For this numerical experiment the minimum direct gap and formation energy of 16 crystals of space group P2_1 were calculated with PBE, using VASP 6.6.1, and the results are collected in the following table. The mean atomic mass listed for each crystal follows from its formula alone and does not come from the calculations. The calculations leave open whether each crystal can be made in practice, and some of them exist only on paper.

```
crystal,mean atomic mass (u),minimum direct gap (eV),formation energy (eV/atom)
ScTaO4,48.32,3.205,-3.164
SnCO4,32.45,1.816,-1.202
CsBiP2Se6,87.77,1.975,-0.426
YAlInN3,45.45,2.144,-0.925
ZrHfO4,55.62,3.776,-3.514
HfSiO4,45.10,4.689,-3.046
CsSbH2O4,40.09,2.838,-1.284
ZnTl2I4,140.25,3.038,-0.762
TiSiO4,23.32,3.626,-2.914
ScNbO4,33.64,2.770,-3.070
KBiP2Se6,78.39,1.897,-0.408
NaBiP2Se6,76.77,1.834,-0.359
YAlBN3,28.12,1.734,-1.198
HfGeO4,52.52,4.485,-2.489
Zn2SiGeN4,35.94,2.536,-0.405
RbBiP2Se6,83.02,1.948,-0.415
```

On the whole, the formation energy is lower where the minimum direct gap is larger, even if not every pair of crystals follows this pattern. An exception to the trend appears when Zn2SiGeN4 is compared with SnCO4. The minimum direct gap of Zn2SiGeN4, 2.536 eV, is larger than that of SnCO4, 1.816 eV, and still its formation energy is higher, −0.405 eV/atom against −1.202 eV/atom. The minimum direct gap spans a range from 1.734 eV for YAlBN3 up to 4.689 eV for HfSiO4.